# Crystals of space group P4/mmm: densities of states near the Fermi level

For 18 crystals of space group P4/mmm, we calculated the densities of states near the Fermi level with SCAN, using GPAW, and collect the results here. The structures had been relaxed beforehand with r2SCAN. No calculation is needed for the mean atomic mass, which the formula fixes.

```
crystal,DOS within 0.2 eV of the Fermi level (states/eV per atom),mean atomic mass (u)
AgAu2Sn,0.27,155
HgPbSeS,0.25,130
InSb,0.52,118
CdSb,0.45,117
AgPd2Sn,0.43,110
CdSnTeSe,0.19,109
ZnPbTeS,0.31,108
CdPbSeS,0.11,108
ZnPbSeS,0.19,96
GaSb,0.50,96
MnIn2,0.56,95
Al2Ir,0.30,82
TaMoC2,0.45,75
MnGa2,0.35,65
Ba2TaFeO6,0.15,61
Al2Rh,0.39,52
BaAl2SnO6,0.14,41
MnAl2,0.42,36
```

In this set, the density of states near the Fermi level is highest for MnIn2 (0.56 states/eV per atom) and lowest for CdPbSeS (0.11 states/eV per atom). In this table, density of states near the Fermi level and mean atomic mass show no clear relation.